Summary of band gap and ionisation energy for films with (001) faces

For 18 films with (001) faces, the band gap and ionisation energy were calculated in GPAW 26.7.0 with HSE06@PBE, and the table collects the results. Before these calculations, the crystal structures were relaxed with r2SCAN.

```
crystal,crystal structure,film,band gap (eV),ionisation energy (eV)
NaBiF6(001),Fm-3m,13.0 Å,5.3,11.790
NaMgF3(001),Pnma,8.0 Å,8.0,9.820
GeSnO4(001),I4_1/a,10.7 Å,3.0,9.170
HfO2(001),Pnma,13.0 Å,5.5,8.887
SnO2(001),Pbcn,13.1 Å,2.1,8.564
BeO(001),P4_2/mnm,5.4 Å,7.0,8.390
Al2Ge2O7(001),C2/c,4.6 Å,5.1,7.897
Al2O3(001),C2/m,10.9 Å,4.7,7.887
PbF2(001),P4_12_12,12.1 Å,5.5,7.490
AlGaS3(001),C2/m,13.5 Å,2.6,7.209
Na3SbS4(001),I-43m,14.2 Å,3.1,6.926
ZrHfO4(001),P-42_1m,19.3 Å,5.4,6.790
MgSe(001),rock salt,5.4 Å,3.3,6.106
RuSe2(001),Pa-3,6.0 Å,1.3,5.438
PbSe(001),rock salt,6.2 Å,1.9,4.812
Sr2PdO3(001),Immm,6.4 Å,2.0,4.170
KNaTe(001),Pnma,13.9 Å,2.5,4.005
NaMgSb(001),P4/nmm,7.6 Å,1.8,3.407
```

For band gap, the extremes were NaMgF3(001) at 8.0 eV and RuSe2(001) at 1.3 eV. On the whole, the ionisation energy rose with the band gap, though not in every case.

This did not hold for ZrHfO4(001) and SnO2(001). ZrHfO4(001) had a larger band gap (5.4 eV, against 2.1 eV for SnO2(001)), and yet its ionisation energy was lower: 6.790 eV against 8.564 eV. Across the table, the 3 crystals that contain fluorine had a mean band gap of 6.3 eV, and the others one of 3.4 eV.